Using GPAW at the PBEsol level, we have calculated the maximum shift of a host atom and density of states near the Fermi level of 9 point defects in crystals that contain tin, and the table below sets them side by side.

\begin{tabular}{lrrrr}
\hline
crystal & crystal structure & defect & max. shift of a host atom (Å) & DOS within 0.4 eV of the Fermi level (states/eV per atom) \\
\hline
Li2AgSn & Heusler & Li-on-Sn antisite, cell of 32 atoms & 0.040 & 0.315 \\
Ca2Ge2Sn & P4/mbm & Sn-on-Ca antisite, cell of 30 atoms & 0.046 & 0.406 \\
Si7Ge3Sn2 & P3m1 & Ge-on-Si antisite (site 7 of 7), cell of 36 atoms & 0.050 & 0.129 \\
Si5Ge5Sn4 & Cm & Sn-on-Ge antisite (site 3 of 5), cell of 28 atoms & 0.157 & 0.051 \\
SiGe5Sn2 & R3m & Ge-on-Sn antisite (next to 1 Ge and 3 Sn), cell of 32 atoms & 0.162 & 0.127 \\
FeRu2Sn & Heusler & Sn vacancy, cell of 31 atoms & 0.169 & 0.893 \\
Si4GeSnC4 & P3m1 & Si vacancy (site 3 of 4), cell of 29 atoms & 0.457 & 0.189 \\
Ge7Sn & Amm2 & Ge vacancy (site 2 of 5), cell of 31 atoms & 1.440 & 0.191 \\
CdSnPbTe3 & P3m1 & Pb interstitial, cell of 25 atoms & 2.869 & 0.251 \\
\hline
\end{tabular}

In the table, the Sn vacancy in FeRu2Sn has the highest density of states near the Fermi level and the Sn-on-Ge antisite in Si5Ge5Sn4 the lowest, with values of 0.893 states/eV per atom and 0.051 states/eV per atom respectively. Within this set of crystals, the density of states near the Fermi level and the maximum shift of a host atom vary without any clear connection between them. Among the crystals, 6 contain germanium. Their density of states near the Fermi level averages 0.182 states/eV per atom, and that of the others averages 0.486 states/eV per atom.